## Calculated effective electron mass and band gap for crystals of space group P31m

This table holds calculated effective electron mass and band gap for 8 crystals of space group P31m. The calculations used PBE and were run in GPAW. The geometries come from a prior relaxation carried out with PBEsol. Mean atomic masses are taken from the formulas and are not calculated results.

| crystal | electron mass (mₑ) | mean atomic mass (u) | band gap (eV) |
|---|---|---|---|
| Pb3SeS2 | 0.27 | 127 | 1.168 |
| Mg3TeS2 | 0.25 | 44 | 2.321 |
| Mg3Zn2CdSe3S3 | 0.16 | 54 | 1.830 |
| Mg3Zn2CdSe6 | 0.13 | 66 | 1.590 |
| Ga6AsN5 | 0.13 | 47 | 1.043 |
| Si6Ge5Sn | 0.12 | 54 | 0.331 |
| Mg3Zn6Cd3Se11S | 0.11 | 71 | 1.008 |
| Al2In3BSb3P3 | 0.11 | 72 | 0.417 |

The 4 crystals that contain sulfur have a mean effective electron mass of 0.20 mₑ, the others a mean of 0.12 mₑ. The effective electron mass and the band gap tend to move together in this set: crystals with a larger effective electron mass usually have a larger band gap. Pb3SeS2 does not follow this: its effective electron mass is larger than that of Mg3Zn2CdSe3S3 (0.27 mₑ against 0.16 mₑ), yet its band gap is smaller (1.168 eV against 1.830 eV).